Electron affinity, ionisation energy and minimum direct gap calculated for sheets that contain hafnium

The electron affinity, ionisation energy and minimum direct gap shown here were obtained from optB88-vdW calculations in CP2K for 11 sheets that contain hafnium. Before these calculations, all structures had been relaxed with PBE+D3(BJ).

```
crystal             form  electron affinity (eV)  ionisation energy (eV)  minimum direct gap (eV)
ZrHf3Se8    single layer                     5.2                    5.77                     0.56
Hf2Se3S         2 layers                     5.3                    5.91                     0.69
HfSn2Se6        2 layers                     5.8                    6.12                     0.78
Hf3SeS5         2 layers                     5.4                    6.33                     1.15
HfTiS4          2 layers                     6.0                    6.37                     0.38
HfBrN           3 layers                     4.2                    6.45                     2.29
ZrHfS4          2 layers                     5.7                    6.75                     1.09
ZrHf2S6     single layer                     5.6                    6.78                     1.30
ZrHfSn2S8       2 layers                     5.6                    6.84                     1.52
ZrHfN2Cl2   single layer                     4.9                    6.97                     2.33
ZrHf3N4Cl4  single layer                     4.8                    7.02                     2.47
```

- When the crystals were compared, those with a larger minimum direct gap mostly also had a higher ionisation energy.
- Hf2Se3S and HfTiS4 went against this. With 0.69 eV, Hf2Se3S had a larger minimum direct gap than HfTiS4, which had 0.38 eV. Even so, the ionisation energy of Hf2Se3S, 5.91 eV, was lower than that of HfTiS4, 6.37 eV.
- ZrHf3N4Cl4 came out with the largest minimum direct gap, 2.47 eV, and HfTiS4 with the smallest minimum direct gap, 0.38 eV.
- The mean minimum direct gap was 2.36 eV for the 3 crystals that contain nitrogen and 0.93 eV for the remaining ones.